Films with (001) faces: mean nearest-neighbour distance and density of states near the Fermi level

We used VASP with PBE to calculate the mean nearest-neighbour distance and density of states near the Fermi level of 14 films with (001) faces. The table shows the values.

```
crystal          crystal structure                     film  mean nearest-neighbour distance (Å)  DOS within 0.2 eV of the Fermi level (states/eV per atom)
Ni4W(001)                     I4/m                    5.3 Å                               2.4580                                                      1.105
Fe2Ni3(001)                      –  13 Å, Ni at the surface                               2.4625                                                      0.981
AlNi(001)                     Pmmn                   20.4 Å                               2.4542                                                      0.580
Ni3Sn2Sb2(001)                C2/m                   10.4 Å                               2.5568                                                      0.538
CdNiO2(001)                      –   8 Å, Cd at the surface                               1.9913                                                      0.476
Hf2Ta4V3C9(001)                  –  14 Å, Hf at the surface                               2.1390                                                      0.464
AlAs(001)                rock salt                   15.9 Å                               2.5873                                                      0.461
Cu4SbAs(001)                     –  12 Å, As at the surface                               2.5624                                                      0.450
Ta2MoC3(001)                     –  13 Å, Mo at the surface                               2.1655                                                      0.430
Cu4Pt(001)                    Immm                   19.7 Å                               2.5515                                                      0.394
Zr2HfCN2(001)                 Immm                   19.6 Å                               2.2529                                                      0.312
Zn2Cu3(001)                   Immm                    6.7 Å                               2.5281                                                      0.283
Ag(001)                        fcc                   12.4 Å                               2.9123                                                      0.272
TaB(001)                 rock salt                   11.5 Å                               2.2607                                                      0.236
```

The density of states near the Fermi level is highest for Ni4W(001) and lowest for TaB(001). The density of states near the Fermi level and the mean nearest-neighbour distance show no clear relation in this table. Crystals that contain nickel (5 of them) have a mean density of states near the Fermi level of 0.736 states/eV per atom, compared with 0.367 states/eV per atom for the others.